Bulk modulus, density and shear modulus in crystals of space group P4/mmm, calculated values

Calculated data: bulk modulus, density and shear modulus of 17 crystals of space group P4/mmm. Method: MACE-MPA-0. Program: MACE 0.3.16.

| crystal | bulk modulus (GPa) | density (g/cm³) | shear modulus (GPa) |
|---|---|---|---|
| Zr2CN | 256 | 6.9 | 180 |
| NbCo2Rh | 247 | 9.9 | 112 |
| KLaTiRuO6 | 172 | 5.6 | 73 |
| Ba2Hf3PbO9 | 166 | 8.7 | 92 |
| FeAuPd6 | 156 | 12.0 | 56 |
| Mn2ZnNi3 | 150 | 7.8 | 58 |
| Mg2TaPt3 | 150 | 14.1 | 71 |
| Cu6PdRhN2 | 150 | 8.9 | 57 |
| Ca2TiPbO6 | 146 | 5.3 | 67 |
| Mn6Zn2BN | 138 | 7.0 | 77 |
| V3Zn8Pt | 130 | 8.4 | 59 |
| InNiCuAg | 106 | 9.3 | 29 |
| TiPbTeO2 | 69 | 7.3 | 31 |
| Cd2SeS | 64 | 6.3 | 29 |
| Mg4As2S | 52 | 3.0 | 24 |
| Li5TiAs2N | 48 | 3.3 | 37 |
| Ba3CaSb2O | 27 | 4.0 | 7 |

The highest bulk modulus is that of Zr2CN, at 256 GPa. The lowest bulk modulus is that of Ba3CaSb2O, at 27 GPa. The bulk modulus follows the shear modulus in most cases. A higher shear modulus tends to mean a higher bulk modulus. An example that breaks the trend is Mn6Zn2BN, whose shear modulus of 77 GPa is higher than the 56 GPa of FeAuPd6, but whose bulk modulus of 138 GPa is lower than the 156 GPa of FeAuPd6.